**Table of lattice parameter a and density for crystals with the rock-salt structure**

The table holds calculated lattice parameter a and density. It covers 9 crystals with the rock-salt structure. The calculations used PBE+D3(BJ) in VASP 6.6.1. The mean atomic mass is not a calculated result. It follows from the formula.

| crystal | a (Å) | density (g/cm³) | mean atomic mass (u) |
|---|---|---|---|
| KCl | 6.267 | 2.01 | 37 |
| AlCl | 6.206 | 1.74 | 31 |
| SnAs | 5.728 | 6.84 | 97 |
| NaCl | 5.580 | 2.23 | 29 |
| LiCl | 5.030 | 2.21 | 21 |
| CaO | 4.790 | 3.39 | 28 |
| NbC | 4.447 | 7.93 | 52 |
| CuO | 4.206 | 7.10 | 40 |
| LiF | 3.990 | 2.71 | 13 |

Of all entries, KCl has the largest lattice parameter a: 6.267 Å. At the other end is LiF, with 3.990 Å. There is a negative tendency. Where the density is higher, the lattice parameter a is mostly smaller. Compare SnAs and LiCl. The density of SnAs is higher: 6.84 g/cm³ against 2.21 g/cm³. But its lattice parameter a is larger: 5.728 Å against 5.030 Å.